Table of volume per atom and density for crystals of space group P6_3/mmc

Calculations with PBE in the unnamed code supplied the volume per atom and density of the 11 crystals of space group P6_3/mmc shown in the table. The mean atomic mass is determined by the formula and is independent of the calculations.

| crystal | volume per atom (Å³) | mean atomic mass (u) | density (g/cm³) |
|---|---|---|---|
| KMg2Ti | 25.91 | 34 | 2.2 |
| CsH | 39.20 | 67 | 2.8 |
| RbAl2 | 26.44 | 46 | 2.9 |
| RbGeBi | 32.13 | 122 | 6.3 |
| MoSb | 25.46 | 109 | 7.1 |
| In3Cu | 23.71 | 102 | 7.1 |
| Sb | 27.42 | 122 | 7.4 |
| PtMo3Ge | 16.91 | 111 | 10.9 |
| Ti2W3 | 16.63 | 129 | 12.9 |
| TiW4 | 16.56 | 157 | 15.7 |
| Re | 14.96 | 186 | 20.7 |

Re shows the highest density in the table (20.7 g/cm³), while KMg2Ti shows the lowest density (2.2 g/cm³). A higher mean atomic mass tends to go with a higher density, although not in every case. RbGeBi has a higher mean atomic mass than MoSb (122 u against 109 u), yet its density is lower, at 6.3 g/cm³ against 7.1 g/cm³. The lower density of RbGeBi compared with MoSb follows entirely from its larger volume per atom, 32.13 Å³ against 25.46 Å³, which outweighs its heavier atoms. Measured volumes are usually a little smaller than those from PBE, so densities from PBE are slightly too low.